We calculated the mean nearest-neighbour distance and work function for 6 sheets that contain tin, using r2SCAN+rVV10 in VASP, and collected the results in the table that follows.

| crystal | form | mean nearest-neighbour distance (Å) | work function (eV) |
|---|---|---|---|
| Ti2MoSn2Se10 | single layer | 2.572 | 5.66 |
| MoSnSe2S2 | single layer | 2.494 | 5.99 |
| ReSnS4 | 2 layers | 2.301 | 3.49 |
| SnTeSe | single layer | 2.812 | 5.60 |
| ZrSnSe4 | 4 layers | 2.690 | 6.12 |
| ZrHfSn2Te8 | single layer | 2.897 | 5.21 |

If you run down the column, ZrSnSe4 has the largest work function at 6.12 eV, and ReSnS4 has the smallest at 3.49 eV. As far as this table goes, the mean nearest-neighbour distance and the work function have no clear connection.